### Crystals of space group P-3m1 that contain selenium: band gap and volume per atom

For 10 crystals of space group P-3m1 that contain selenium the band gap and volume per atom were computed with rev-vdW-DF2, using Quantum ESPRESSO 7.5, and the results are listed below.

```
crystal    band gap (eV)  volume per atom (Å³)
Ca2Bi2Se5           0.79                27.778
SnSeS               0.68                24.700
Sr2Bi2Se5           0.60                29.707
HfSeS               0.59                23.539
Ba2Bi2Se5           0.47                31.961
Al2Ge2Se5           0.00                21.976
ZrTi3Se8            0.00                22.414
Zr3Te2Se4           0.00                26.683
Sn3Te2Se            0.00                30.685
ZrTeSe              0.00                27.631
```

The volume per atom does not say much about the band gap here. The two do not follow any clear pattern. With volumes per atom of 27.778 Å³ and 27.631 Å³, Ca2Bi2Se5 and ZrTeSe are very close in volume per atom. Their band gaps, 0.79 eV and 0.00 eV, are not. In Ca2Bi2Se5 0.79 eV, Sr2Bi2Se5 0.60 eV, Ba2Bi2Se5 0.47 eV, where only one element moves down its group, the band gap goes down at each step. The 3 crystals that contain tellurium have a mean band gap of 0.00 eV, while the rest average 0.45 eV.